Here we give the formation energy and bulk modulus of 8 crystals that contain chlorine. The values come from MACE-MPA-0 calculations in MACE.

| crystal | formation energy (eV/atom) | bulk modulus (GPa) |
|---|---|---|
| La3BiCl4O4 (I4mm) | -2.845 | 59.42 |
| Cs2NaLaCl6 (P4/mmm) | -2.231 | 16.33 |
| K3ICl2 (P-6m2) | -1.863 | 16.59 |
| Cs4VBiCl12 (R-3m) | -1.628 | 5.13 |
| Cs2PbCl6 (Fm-3m) | -1.484 | 8.70 |
| LiGaNiCl6 (P-31c) | -1.085 | 43.29 |
| Y2Ni3AsCl (R3m) | -0.621 | 71.37 |
| ZnGaS2Cl (P2/m) | -0.575 | 43.22 |

The formation energy does not follow the bulk modulus in any clear way here. The formation energy ranges from -2.845 eV/atom for La3BiCl4O4 to -0.575 eV/atom for ZnGaS2Cl.